The table lists bulk modulus and density of states near the Fermi level for 10 crystals of space group Pmmn. All values were calculated with PBEsol in VASP.

```
crystal	bulk modulus (GPa)	DOS within 0.2 eV of the Fermi level (states/eV per atom)
CuIr	244.8	1.04
Ru3Sb	259.6	0.98
CoCu	193.0	0.88
RuC2	193.9	0.53
CuAg	135.0	0.30
NiSi	188.4	0.28
NiPdSi2	176.4	0.27
AlCu	121.4	0.25
PdSi	175.1	0.25
AlAg	106.5	0.23
```

Ru3Sb has the highest bulk modulus in the table, at 259.6 GPa. AlAg has the lowest, at 106.5 GPa. On the whole, the density of states near the Fermi level follows the bulk modulus upward. The tendency does not hold for NiPdSi2 and CuAg. NiPdSi2 has a higher bulk modulus (176.4 GPa vs. 135.0 GPa). Its density of states near the Fermi level is nonetheless lower (0.27 states/eV per atom vs. 0.30 states/eV per atom). Consider CoCu and RuC2. Their bulk modulus is almost equal, at 193.0 GPa and 193.9 GPa. Their density of states near the Fermi level is not, at 0.88 states/eV per atom and 0.53 states/eV per atom.